## Calculated band gaps of crystals of space group Pnnm

Using Quantum ESPRESSO at the r2SCAN level, I obtained the band gaps for 7 crystals of space group Pnnm, as tabulated below. The geometries come from an earlier relaxation with PBEsol, not from the method used for the properties. Unlike the other columns, the mean atomic mass requires no calculation and is derived from the formula alone.

\begin{tabular}{lrr}
\hline
crystal & mean atomic mass (u) & band gap (eV) \\
\hline
CaCl2 & 37 & 6.19 \\
SrCl2 & 53 & 5.96 \\
ZnCl2 & 45 & 3.97 \\
RuP2 & 54 & 0.66 \\
LiAgS2 & 45 & 0.54 \\
CdAg3 & 109 & 0.00 \\
FeB4 & 20 & 0.00 \\
\hline
\end{tabular}

I find a mean band gap of 5.37 eV for the 3 crystals that contain chlorine, and of 0.30 eV for all others. I find no clear relation between the mean atomic mass and the band gap in this set.